For 7 crystals of space group P6_422, the table shows the lattice parameter c, density, band gap and mean nearest-neighbour distance. These were obtained from LDA calculations in VASP.

| crystal | c (Å) | density (g/cm³) | band gap (eV) | mean nearest-neighbour distance (Å) |
|---|---|---|---|---|
| NbSi2 | 6.5546 | 5.77 | 0.0 | 2.5662 |
| WSi2 | 6.5816 | 10.07 | 0.0 | 2.5535 |
| CrSi2 | 6.2825 | 5.25 | 0.3 | 2.4410 |
| SnO2 | 6.5635 | 3.76 | 2.0 | 1.9197 |
| GeO2 | 5.8752 | 3.60 | 3.3 | 1.7244 |
| SiO2 | 5.5440 | 2.44 | 5.4 | 1.6080 |
| CO2 | 4.6197 | 3.08 | 6.3 | 1.3776 |

At the top of the range in mean nearest-neighbour distance stands NbSi2, with 2.5662 Å. At the bottom stands CO2, with 1.3776 Å. The band gap and the mean nearest-neighbour distance tend to move in opposite directions. Where the band gap is larger, the mean nearest-neighbour distance is mostly smaller. The band gaps here come from LDA. Such values are usually smaller than measured ones.